# Results for crystals of space group Pmmn: band gaps

Below are 10 crystals of space group Pmmn. Their band gaps come from LDA calculations run in Quantum ESPRESSO 7.5. Structural relaxation was done first, with r2SCAN, and the calculations here were run on the resulting structures. Mean atomic masses are given for comparison. They follow from the formula and are not an output of the calculations.

| crystal | mean atomic mass (u) | band gap (eV) |
|---|---|---|
| Ti2NbN3 | 38.44 | 0.00 |
| RuB2 | 40.90 | 0.00 |
| OsB2 | 70.62 | 0.00 |
| OsC2 | 71.42 | 0.00 |
| MgCu2O3 | 33.23 | 0.00 |
| Cs3AuGe4 | 110.78 | 0.88 |
| Cs3AgGe4 | 99.64 | 0.91 |
| V2O5 | 25.98 | 1.78 |
| Ta2O5 | 63.13 | 2.28 |
| MgZnO2 | 30.42 | 2.41 |

Taking only the 4 crystals that contain oxygen, the mean band gap comes to 1.62 eV, against 0.30 eV for the remaining ones. In this table the mean atomic mass and the band gap show no clear relation.